Calculated density of states near the Fermi level and maximum shift of a host atom for lanthanum interstitials

The table below lists the density of states near the Fermi level and maximum shift of a host atom of 6 lanthanum interstitials. All values were calculated with PBEsol in the unnamed code.

```
crystal    crystal structure                                                                    defect  DOS within 0.4 eV of the Fermi level (states/eV per atom)  max. shift of a host atom (Å)
La2BiTe             I4_1/amd                                         La interstitial, cell of 33 atoms                                                       0.61                           0.27
LaFeSi                P4/nmm                                         La interstitial, cell of 25 atoms                                                       0.72                           0.37
LaPb3                 P4/mmm  La interstitial, +1% biaxial strain in the (001) plane, cell of 33 atoms                                                       0.59                           0.59
LaSn3             Cu3Au type                                         La interstitial, cell of 33 atoms                                                       0.53                           0.64
LaPt2Si2              I4/mmm                                         La interstitial, cell of 26 atoms                                                       0.36                           1.56
LaCuAuGe2              I-4m2                                         La interstitial, cell of 26 atoms                                                       0.35                           2.47
```

The crystal with the largest maximum shift of a host atom is the La interstitial in LaCuAuGe2 (2.47 Å), and the one with the smallest maximum shift of a host atom is the La interstitial in La2BiTe (0.27 Å). There is a tendency in the table: where the maximum shift of a host atom is larger, the density of states near the Fermi level is usually lower. It is a tendency, not a strict law, so some crystals may not follow it. We can see an exception when we compare the La interstitial in LaFeSi with the La interstitial in La2BiTe. The La interstitial in LaFeSi has the larger maximum shift of a host atom (0.37 Å against 0.27 Å), and yet its density of states near the Fermi level of 0.72 states/eV per atom is higher than the 0.61 states/eV per atom of the La interstitial in La2BiTe.